Here you find calculated shear modulus, bulk modulus and formation energy for 19 crystals that contain nickel. The method is MACE-MPA-0, and the program is MACE.

```
crystal           structure  shear modulus (GPa)  bulk modulus (GPa)  formation energy (eV/atom)
NiReSb         half-Heusler                26.05              164.27                      0.6211
Ni3Ag3Sb2              P4mm                20.90               95.67                      0.0370
Mg4CoNi                C222                23.88               60.58                     −0.0545
CoNiSn4              P4/mmm                33.49               79.96                     −0.1351
CoNiSiGe               Pmmm                24.51              176.02                     −0.1533
NiPdSn8                C222                18.04               56.31                     −0.1754
Ni5Pd3B4                 Cm                61.59              186.18                     −0.1869
Zn2NiAu              P4/mmm                45.28              128.17                     −0.2024
Ni2SeS                P-6m2                11.81              119.10                     −0.2420
Ni4SiGe3                 R3                35.90              140.29                     −0.2459
Fe2CoNiB2              Fmm2               120.91              228.90                     −0.2541
TaAl3Co6Ni2            Pmm2                65.39              179.42                     −0.2563
NiRu3SiGe            Pmn2_1                75.72              236.57                     −0.2819
SmFeNiSn2             I-4m2                12.51               77.17                     −0.2878
CoNi2Ru2Si10           Imm2                28.66              168.83                     −0.3843
CoNi3Si2             P2_1/m                79.26              193.30                     −0.5243
Ti4FeNiIr2             R-3m                43.21              178.47                     −0.6490
SrZrNi2Sb2              R3m                36.14               59.32                     −0.6754
Ti4CoNi2IrSi4            Pm                82.46              171.29                     −0.8818
```

As a rule, a higher shear modulus comes with a higher bulk modulus. There may be exceptions. The trend is not strict. For Zn2NiAu the shear modulus is 45.28 GPa, for CoNiSiGe it is 24.51 GPa. So Zn2NiAu has the higher shear modulus. But the bulk modulus of Zn2NiAu (128.17 GPa) is lower than that of CoNiSiGe (176.02 GPa). Ni4SiGe3 and SrZrNi2Sb2 have almost the same shear modulus, 35.90 GPa and 36.14 GPa. Their bulk modulus differs clearly: 140.29 GPa for Ni4SiGe3, 59.32 GPa for SrZrNi2Sb2.